**Elastic constant C13, bulk modulus and Young's modulus in crystals of four elements from calculations**

Here, 9 crystals of four elements are listed with their elastic constant C13, bulk modulus and Young's modulus. Each value was computed with MACE-MPA-0+D3(BJ) in MACE.

```
crystal             C13 (GPa)  bulk modulus (GPa)  Young's modulus (GPa)
KLaHf2O6 (P4/mmm)      107.83               178.2                 235.80
Sr2HfSnO6 (P4/m)        91.84               151.6                 231.41
MgZn2CdO4 (R3m)         83.55               117.0                  86.99
LuScAl2O6 (R3)          82.64               158.8                 242.58
In4SbAs2P (P3m1)        34.00                55.6                  53.90
LiAlCd2Te4 (I-42m)      30.73                33.8                  31.46
AlGaCu2O4 (P-3m1)       96.08               163.4                 172.92
Al2AsPO8 (I-4)          14.39                19.4                  43.99
CuSiAsS (R3m)           51.55                85.7                  84.92
```

The highest elastic constant C13 in the table belongs to KLaHf2O6 (107.83 GPa). The lowest elastic constant C13 belongs to Al2AsPO8 (14.39 GPa). Crystals with a higher bulk modulus tend to have a higher elastic constant C13 as well. This is a general trend and not a strict rule. One exception can be seen when LuScAl2O6 is compared with Sr2HfSnO6. LuScAl2O6 has the higher bulk modulus, 158.8 GPa against 151.6 GPa. But its elastic constant C13 is lower, 82.64 GPa against 91.84 GPa. These results do not prove that the crystals can be made. Some of the crystals exist only on paper.